For 15 films with (110) faces, we calculated the minimum direct gap and ionisation energy with PBE+D3(BJ), using VASP, and collect the results in the following table. Before these calculations, the structures were relaxed with a different method, PBE.

```
crystal	crystal structure	film	minimum direct gap (eV)	ionisation energy (eV)
SnSeS(110)	Imma	10.8 Å	0.55	5.83
Na2HgO2(110)	I4/mmm	9.8 Å	1.95	4.79
AlCuTe2(110)	I-42d	8.6 Å	1.28	5.02
AlN(110)	zinc blende	4.7 Å	2.10	5.17
CdTe(110)	zinc blende	9.4 Å	1.40	5.31
CaO(110)	rock salt	10.2 Å	2.21	3.65
InAgSe2(110)	I-42d	6.6 Å	1.34	5.65
SnSiO4(110)	I4_1/amd	9.3 Å	1.73	7.87
InAs(110)	zinc blende	10.9 Å	0.58	4.85
ZnGeP2(110)	I-42d	5.8 Å	0.47	5.40
GaAs(110)	zinc blende	14.2 Å	0.73	4.89
NaAgO(110)	half-Heusler	6.0 Å	0.46	3.96
CdS(110)	zinc blende	16.5 Å	1.37	6.00
CdSe(110)	zinc blende	11.0 Å	1.20	5.69
HgSe(110)	zinc blende	4.4 Å	1.12	5.40
```

The minimum direct gap ranges from 0.46 eV for NaAgO(110) to 2.21 eV for CaO(110). We find no clear connection between the ionisation energy and the minimum direct gap for these crystals. Although the ionisation energy of Na2HgO2(110) (4.79 eV) is close to that of InAs(110) (4.85 eV), the two differ clearly in minimum direct gap, with 1.95 eV and 0.58 eV.